### Table of elastic constant C33 and mean nearest-neighbour distance for crystals that contain aluminium

The table lists 6 crystals that contain aluminium with their elastic constant C33 and mean nearest-neighbour distance. All values were calculated with PBE in VASP 6.6.1.

| crystal | C33 (GPa) | mean nearest-neighbour distance (Å) |
|---|---|---|
| AlSb (R-3m) | 51.01 | 3.13 |
| Ta3Al5 (P4/mmm) | 208.08 | 2.81 |
| GaAlSb2 (R3m) | 95.86 | 2.69 |
| AlIn2As3 (P3m1) | 105.04 | 2.57 |
| Al2PN (R3m) | 269.46 | 2.04 |
| Al2GaInO6 (R3) | 316.55 | 1.94 |

The elastic constant C33 and the mean nearest-neighbour distance tend to move in opposite ways. A higher elastic constant C33 usually comes with a smaller mean nearest-neighbour distance. Among the departures from this tendency is Ta3Al5. Its elastic constant C33 of 208.08 GPa exceeds the 95.86 GPa of GaAlSb2, whereas its mean nearest-neighbour distance (2.81 Å) is larger than the 2.69 Å found for GaAlSb2. The mean nearest-neighbour distance ranges from 1.94 Å for Al2GaInO6 to 3.13 Å for AlSb.